Zinc-doped crystals: change in volume per atom and substitution energy

We ran PET-OMAD-S calculations in UPET 0.3.1 for 9 zinc-doped crystals. The table shows the resulting change in volume per atom and substitution energy.

```
crystal,crystal structure,defect,change in volume (%),substitution energy (eV)
Ti4AlInC2,P-6m2,"Zn-doped, cell of 32 atoms",-0.2,0.6
Ga3AlAs4,I222,"Zn-doped, +0.5% biaxial strain in the (100) plane, cell of 32 atoms",-0.2,0.8
AlGa4InSb6,P3m1,"Zn-doped, cell of 36 atoms",-0.2,0.4
Na3In2Ag,Fd-3m,"Zn-doped, cell of 24 atoms",-0.4,0.2
Sc9Al3O2,P-3m1,"Zn-doped, cell of 28 atoms",-0.4,0.4
Ag,fcc,"Zn-doped, cell of 27 atoms",-0.6,-0.1
AlNi,CsCl type,"Zn-doped, cell of 32 atoms",-0.1,0.7
Ta3Al5,P4/mmm,"Zn-doped, cell of 32 atoms",-0.3,0.1
AlGaSbP,R3m,"Zn-doped, cell of 28 atoms",-0.5,0.4
```

Compare the change in volume per atom and substitution energy columns. Mostly, where the change in volume per atom is larger, the substitution energy is higher too. Compare Zn-doped Ta3Al5 (change in volume per atom -0.3 %, substitution energy 0.1 eV) with Zn-doped AlGaSbP (change in volume per atom -0.5 %, substitution energy 0.4 eV). Zn-doped Ta3Al5 has the larger change in volume per atom, yet the lower substitution energy. The substitution energy is highest for Zn-doped Ga3AlAs4 (0.8 eV) and lowest for Zn-doped Ag (-0.1 eV).